**Maximum atomic spin moments for a set of crystals of space group P4/mmm**

The entries in the table are the maximum atomic spin moments of 10 crystals of space group P4/mmm, computed with LDA in CP2K 2026.2. These calculations start from structures relaxed with PBEsol, not with the method used for the properties themselves. The mean atomic mass is simply obtained from the formula, whereas the other values come from the calculations.

```
crystal     mean atomic mass (u)  max. spin moment of an atom (μB)
KFeF3                      30.39                               3.8
MnFeNi6                    57.87                               3.4
MnCu3N                     51.92                               3.2
AlFeCo2                    50.17                               2.8
TiCoF6                     27.60                               2.8
Na5NiSO2                   26.41                               0.8
Na5NiC2S                   25.52                               0.5
Na5NiSN2                   25.97                               0.4
Ga2CoNi                    64.27                               0.3
La3TiAl2O9                 44.17                               0.0
```

No clear trend links the maximum atomic spin moment to the mean atomic mass among the entries listed. The mean maximum atomic spin moment is 3.3 μB for the 3 crystals that contain iron and 1.1 μB for all other crystals in the table.